# Density, shear modulus, maximum zone-centre phonon frequency without LO shift and bulk modulus of crystals that contain selenium: calculated values

Calculations were carried out with the unnamed plane-wave code at the LDA level for 12 crystals that contain selenium. The density, shear modulus, maximum zone-centre phonon frequency without LO shift and bulk modulus obtained are listed below.

| crystal | density (g/cm³) | shear modulus (GPa) | max. phonon at Γ, no LO shift (cm⁻¹) | bulk modulus (GPa) |
|---|---|---|---|---|
| ZnCd2Te2Se (Imm2) | 5.993 | 18.14 | 189.86 | 52.6 |
| ZrHfAs3Se (P4mm) | 8.647 | 68.96 | 241.97 | 128.0 |
| ScAlGa2Se6 (R3) | 5.388 | 26.84 | 295.14 | 78.6 |
| GaInSeS (R3m) | 5.104 | 19.82 | 297.49 | 33.1 |
| FeRuSe4 (P2/m) | 7.883 | 98.04 | 316.84 | 151.7 |
| CaSeS (Cc) | 3.760 | 24.58 | 322.48 | 54.3 |
| Zn6TeSe3S2 (P3m1) | 5.307 | 30.87 | 333.42 | 71.4 |
| Zn2HgSeS2 (Cm) | 6.155 | 27.42 | 334.93 | 74.8 |
| In4SeS5 (C2) | 5.286 | 24.42 | 336.70 | 82.7 |
| Mg2HgSeS2 (Cm) | 4.571 | 16.84 | 359.77 | 59.1 |
| Mg6TeSe3S2 (P3m1) | 3.163 | 14.90 | 383.61 | 50.7 |
| Sc2SeO2 (I-4m2) | 4.331 | 29.20 | 602.56 | 132.2 |

The shear modulus and the bulk modulus are found to rise together in most cases. A departure from this tendency is seen for Zn6TeSe3S2 and In4SeS5. Although the shear modulus of Zn6TeSe3S2 (30.87 GPa) is higher than that of In4SeS5 (24.42 GPa), its bulk modulus is lower, at 71.4 GPa against 82.7 GPa.